## Table of ionisation energy and band gap for sheets that contain indium

For 9 sheets that contain indium, the ionisation energy and band gap were calculated with PBEsol using VASP. The values are given below.

| crystal | ionisation energy (eV) | band gap (eV) |
|---|---|---|
| NaInI4 | 6.26 | 1.482 |
| In4Se5S | 6.16 | 0.401 |
| AlIn2Se3 | 5.96 | 1.935 |
| In2Ge2S5 | 5.91 | 0.600 |
| In2S3 | 5.89 | 1.726 |
| In2PICl2 | 5.24 | 0.154 |
| In4BrCl3 | 5.00 | 2.404 |
| In2Te5 | 4.98 | 1.072 |
| In2Sb2Te3S3 | 4.97 | 0.216 |

The highest ionisation energy in the table is found for NaInI4 (6.26 eV), and the lowest ionisation energy for In2Sb2Te3S3 (4.97 eV). No consistent tendency linking band gap to ionisation energy can be made out from these data.